**Computed values of degree of spin polarisation near the Fermi level and net spin moment per atom for crystals of two elements**

The following table contains calculated degree of spin polarisation near the Fermi level and net spin moment per atom for 8 crystals of two elements. The calculations used MGGAC as implemented in VASP. These calculations used structures relaxed in advance with PBEsol.

| crystal | degree of spin polarisation (%) | net moment per atom (μB) |
|---|---|---|
| Nb2Co7 (C2/m) | 44.9 | 1.088 |
| MnRu (CsCl type) | 55.2 | 1.593 |
| MnNi (CsCl type) | 30.6 | 2.432 |
| CrNi5 (Cmmm) | 4.5 | 0.831 |
| MnCo (CsCl type) | 79.1 | 2.046 |
| YCo2 (cubic Laves) | 60.2 | 0.625 |
| CrPt5 (Cmmm) | 38.4 | 0.644 |
| MnFe (CsCl type) | 87.5 | 1.524 |

MnNi has the largest net spin moment per atom in the table, 2.432 μB. The smallest value, 0.625 μB, belongs to YCo2. No clear relation between the net spin moment per atom and the degree of spin polarisation near the Fermi level is apparent in the table. For the 4 crystals that contain manganese, the net spin moment per atom averages 1.899 μB. The remaining crystals average 0.797 μB.